Listed here are 9 point defects in crystals that contain indium together with their change in volume per atom and distance to the site's neighbours, each obtained from a PBEsol calculation in VASP 6.6.1.

\begin{tabular}{lrrrr}
\hline
crystal & crystal structure & defect & change in volume (\%) & mean distance to neighbours (Å) \\
\hline
In & bcc & Bi-doped, cell of 32 atoms & 0.93 & 3.2654 \\
Ga2In3As3P2 & R3m & 11.1\% Te & 2.49 & 2.7991 \\
In5As2P3 & Imm2 & Pb-doped, cell of 30 atoms & 1.66 & 2.7283 \\
InSb & zinc blende & Ti-doped, cell of 32 atoms & -0.76 & 2.6961 \\
InBSb2 & P-4m2 & Ge-doped, cell of 32 atoms & -0.90 & 2.6717 \\
Ga4InSb5 & R3m & Zn-doped, cell of 30 atoms & -0.90 & 2.6169 \\
InBPN & P3m1 & 11.1\% Sn & 2.26 & 2.2882 \\
GaInP2 & Cm & Fe-doped, cell of 32 atoms & -0.70 & 2.2868 \\
Ga2InN3 & P3m1 & 25\% Mg & 2.04 & 2.0724 \\
\hline
\end{tabular}

Taking only the 3 crystals that contain antimony, the change in volume per atom averages -0.85 %, whereas the others average 1.45 %. No consistent pattern links the distance to the site's neighbours to the change in volume per atom among these crystals.